# Mean nearest-neighbour distance and surface energy of films with (110) faces

This entry holds the mean nearest-neighbour distance and surface energy of 12 films with (110) faces, as calculated with PET-OMAD-S in UPET 0.3.1.

| crystal | crystal structure | film | mean nearest-neighbour distance (Å) | surface energy (J/m²) |
|---|---|---|---|---|
| HgPd(110) | P4/mmm | 8.5 Å | 2.78 | 0.98 |
| TiRu(110) | CsCl type | 8.6 Å | 2.57 | 2.61 |
| TiN(110) | rock salt | 9.0 Å | 2.03 | 3.02 |
| ScN(110) | rock salt | 16.0 Å | 2.15 | 2.89 |
| Mo(110) | bcc | 15.7 Å | 2.67 | 2.99 |
| CdTe(110) | zinc blende | 16.1 Å | 2.78 | 0.26 |
| AlIr(110) | CsCl type | 19.0 Å | 2.55 | 2.05 |
| CsKS(110) | half-Heusler | 8.2 Å | 3.23 | 0.21 |
| NbC(110) | rock salt | 7.9 Å | 2.14 | 3.22 |
| Al2PtRh(110) | P4/mmm | 8.8 Å | 2.53 | 1.29 |
| ZnTe(110) | zinc blende | 13.0 Å | 2.60 | 0.32 |
| TiVSi4(110) | F222 | 6.0 Å | 2.44 | 2.61 |

Of all entries, CsKS(110) shows the largest mean nearest-neighbour distance (3.23 Å) and TiN(110) the smallest (2.03 Å). In most pairs of crystals, the one with the larger mean nearest-neighbour distance has the lower surface energy.

Mo(110) and Al2PtRh(110) go against this tendency. Mo(110) has the larger mean nearest-neighbour distance (2.67 Å against 2.53 Å), yet its surface energy is higher (2.99 J/m² against 1.29 J/m²). The mean nearest-neighbour distance hardly separates TiRu(110) (2.57 Å) from ZnTe(110) (2.60 Å), while the surface energy does: 2.61 J/m² compared with 0.32 J/m².